Calculated density of states near the Fermi level, maximum atomic spin moment and surface energy for films that contain cobalt

The table lists density of states near the Fermi level, maximum atomic spin moment and surface energy for 8 films that contain cobalt, all calculated with PBEsol in GPAW 26.7.0.

\begin{tabular}{lrrrrr}
\hline
crystal & crystal structure & film & DOS within 0.2 eV of the Fermi level (states/eV per atom) & max. spin moment of an atom (μB) & surface energy (J/m²) \\
\hline
CoIr2(001) & C2/c & 10.8 Å & 1.30 & 1.5 & 2.57 \\
AlFe2Co(110) & P4/mmm & 7.7 Å & 1.03 & 2.4 & 2.36 \\
CoRh(10-10) & NiAs type & 9.1 Å & 1.39 & 1.8 & 2.30 \\
ZnCo(11-20) & WC type & 7.7 Å & 0.91 & 1.6 & 1.80 \\
CoAg(11-20) & WC type & 5.3 Å & 1.06 & 1.8 & 1.40 \\
BaCo2Ge2(100) & I4/mmm & 4.0 Å & 0.70 & 0.5 & 1.30 \\
NaCoO2(010) & Pmmn & 4.3 Å & 0.46 & 1.6 & 0.31 \\
CoCu2(311) & fluorite & 6.6 Å & 0.87 & 1.6 & -0.38 \\
\hline
\end{tabular}

Where the density of states near the Fermi level is higher, the surface energy tends to be higher as well. Against the trend, CoRh(10-10) has a surface energy of 2.30 J/m², lower than the 2.57 J/m² of CoIr2(001), even though its density of states near the Fermi level of 1.39 states/eV per atom is higher than the 1.30 states/eV per atom of CoIr2(001). The highest density of states near the Fermi level in the table is that of CoRh(10-10) (1.39 states/eV per atom), the lowest that of NaCoO2(010) (0.46 states/eV per atom).